The table lists volume per atom, maximum zone-centre phonon frequency without LO shift and formation energy for 19 crystals of two elements. All values were calculated with SevenNet-0 in SevenNet 0.13.0.

\begin{tabular}{lrrr}
\hline
crystal & volume per atom (Å³) & max. phonon at Γ, no LO shift (cm⁻¹) & formation energy (eV/atom) \\
\hline
TaN (WC type) & 10.95 & 529 & -1.03 \\
W4N3 (I4/mmm) & 11.29 & 457 & -0.12 \\
Mo6C5 (C2/m) & 11.34 & 616 & -0.12 \\
Ni3Cu5 (P2/m) & 11.42 & 257 & 0.03 \\
NiSi (CsCl type) & 11.58 & 272 & -0.33 \\
GaN (wurtzite) & 11.75 & 633 & -0.51 \\
ZrO2 (P2\_1/c) & 12.22 & 689 & -3.38 \\
CoRh (C2/m) & 12.58 & 265 & 0.02 \\
Co3Pd2 (I4/mmm) & 12.82 & 240 & 0.03 \\
NiGe (CsCl type) & 12.84 & 150 & -0.11 \\
RhRu11 (Pmm2) & 14.06 & 258 & 0.00 \\
Al8Co (I4/mmm) & 15.35 & 289 & -0.10 \\
Pd2Si (antifluorite) & 15.79 & 270 & -0.66 \\
CrAu3 (Cu3Au type) & 17.45 & 104 & 0.06 \\
Nb2W (Fmmm) & 17.72 & 203 & -0.10 \\
TaNb (Cmme) & 18.29 & 140 & -0.01 \\
WSn2 (P6\_422) & 19.99 & 180 & 0.65 \\
MgZr3 (Pm-3n) & 22.69 & 221 & 0.05 \\
Ge3Sn (P-4m2) & 26.84 & 198 & 0.03 \\
\hline
\end{tabular}

Where the maximum zone-centre phonon frequency without LO shift is higher, the formation energy is mostly lower. Ni3Cu5 does not follow this. Its maximum zone-centre phonon frequency without LO shift is higher than that of NiGe, 257 cm⁻¹ against 150 cm⁻¹. Yet its formation energy is higher: 0.03 eV/atom against -0.11 eV/atom. MgZr3 and TaNb likewise do not follow the tendency. For MgZr3, the maximum zone-centre phonon frequency without LO shift is 221 cm⁻¹. For TaNb, it is 140 cm⁻¹. The formation energy is 0.05 eV/atom for MgZr3 and -0.01 eV/atom for TaNb. So MgZr3 has the higher maximum zone-centre phonon frequency without LO shift, but its formation energy is higher. WSn2 has the highest formation energy in the table, 0.65 eV/atom. The lowest formation energy belongs to ZrO2, with -3.38 eV/atom.